Below you will find 7 single layers that contain sulfur. Their ionisation energy and mean nearest-neighbour distance were computed with PBEsol in VASP 6.6.1.

```json
[
  {"crystal": "GeSn2S6", "ionisation energy (eV)": 6.60, "mean nearest-neighbour distance (Å)": 2.46},
  {"crystal": "Bi5SbS9", "ionisation energy (eV)": 6.11, "mean nearest-neighbour distance (Å)": 2.72},
  {"crystal": "ZrSnSe2S2", "ionisation energy (eV)": 6.28, "mean nearest-neighbour distance (Å)": 2.61},
  {"crystal": "Ta2MoS6", "ionisation energy (eV)": 5.89, "mean nearest-neighbour distance (Å)": 2.42},
  {"crystal": "AlS", "ionisation energy (eV)": 5.42, "mean nearest-neighbour distance (Å)": 2.31},
  {"crystal": "ZrS3", "ionisation energy (eV)": 5.91, "mean nearest-neighbour distance (Å)": 2.33},
  {"crystal": "Pt2Se3S", "ionisation energy (eV)": 5.83, "mean nearest-neighbour distance (Å)": 2.44}
]
```

Crystals with a higher ionisation energy tend to have a larger mean nearest-neighbour distance as well, though not in every case. An example that breaks the pattern: GeSn2S6 (ionisation energy 6.60 eV, mean nearest-neighbour distance 2.46 Å) and Bi5SbS9 (ionisation energy 6.11 eV, mean nearest-neighbour distance 2.72 Å). Although the ionisation energy of GeSn2S6 is higher, its mean nearest-neighbour distance is smaller. Among these crystals, GeSn2S6 has the highest ionisation energy (6.60 eV) and AlS the lowest (5.42 eV).